## Maximum atomic spin moment and gap between filled and empty levels for a set of point defects in crystals that contain oxygen

This table gives the maximum atomic spin moment and gap between filled and empty levels of 6 point defects in crystals that contain oxygen, as obtained from r2SCAN calculations carried out in VASP 6.6.1. Before these calculations, the structures were relaxed with a different method, PBEsol.

| crystal | crystal structure | defect | max. spin moment of an atom (μB) | gap between filled and empty levels (eV) |
|---|---|---|---|---|
| SrTiO3 | cubic perovskite | Ti-on-Sr antisite, cell of 40 atoms | 1.671 | 0.068 |
| ScAlO3 | R32 | 25% Mg | 0.101 | 0.000 |
| CdO | wurtzite | 12.5% Ag, −1% biaxial strain in the (0001) plane | 0.332 | 0.000 |
| SiGeO4 | Cmmm | V-doped, cell of 24 atoms | 1.009 | 1.252 |
| LaAlO3 | R-3c | V-doped, cell of 40 atoms | 1.867 | 2.071 |
| SiCO4 | C222_1 | B-doped, cell of 24 atoms | 0.161 | 0.022 |

In most cases, a larger maximum atomic spin moment goes together with a larger gap between filled and empty levels. A comparison of the Ti-on-Sr antisite in SrTiO3 with V-doped SiGeO4 runs against this tendency: the Ti-on-Sr antisite in SrTiO3 has a larger maximum atomic spin moment (1.671 μB against 1.009 μB), and yet its gap between filled and empty levels, 0.068 eV, is smaller than the 1.252 eV of V-doped SiGeO4. Of all entries, V-doped LaAlO3 shows the largest maximum atomic spin moment, at 1.867 μB, while ScAlO3 with 25% Mg shows the smallest maximum atomic spin moment, at 0.101 μB.